The volume per atom and maximum zone-centre phonon frequency without LO shift of crystals of space group C2/m from calculation

The calculations used LDA as implemented in VASP 6.6.1. They were carried out for 13 crystals of space group C2/m. The table gives the resulting volume per atom and maximum zone-centre phonon frequency without LO shift. These calculations do not show whether every crystal here can be made. Some of them exist only on paper.

| crystal | volume per atom (Å³) | max. phonon at Γ, no LO shift (cm⁻¹) |
|---|---|---|
| ScInN2 | 11.60 | 598.47 |
| Li3AlGa2O6 | 8.30 | 677.59 |
| Sc3Ga2N5 | 10.32 | 620.84 |
| Sb4Te5Se | 30.02 | 172.84 |
| Na3Pb2 | 28.57 | 166.08 |
| Pb2SeS | 26.34 | 210.75 |
| W3Si4Ge2 | 13.72 | 417.63 |
| Mg3Zn2O5 | 9.18 | 568.78 |
| Lu2AlGaO6 | 10.51 | 791.72 |
| CsSc3Au2Te6 | 28.81 | 245.02 |
| ZnSnO3 | 11.89 | 682.94 |
| WMoSi4 | 13.20 | 441.46 |
| Li2TaNbN4 | 9.98 | 714.09 |

Where the maximum zone-centre phonon frequency without LO shift is higher, the volume per atom is mostly smaller. Compare ZnSnO3 with Mg3Zn2O5. ZnSnO3 has the higher maximum zone-centre phonon frequency without LO shift of the two, 682.94 cm⁻¹ against 568.78 cm⁻¹. Its volume per atom is still larger, 11.89 Å³ against 9.18 Å³. This pair is an exception.

The tendency also fails for Lu2AlGaO6 relative to Li3AlGa2O6. Here Lu2AlGaO6 is the crystal with the higher maximum zone-centre phonon frequency without LO shift, 791.72 cm⁻¹ as opposed to 677.59 cm⁻¹. Its volume per atom, however, is larger than that of Li3AlGa2O6, with 10.51 Å³ as opposed to 8.30 Å³. Taken together, the 4 crystals that contain oxygen average 680.26 cm⁻¹ in maximum zone-centre phonon frequency without LO shift. The remaining crystals average 398.58 cm⁻¹.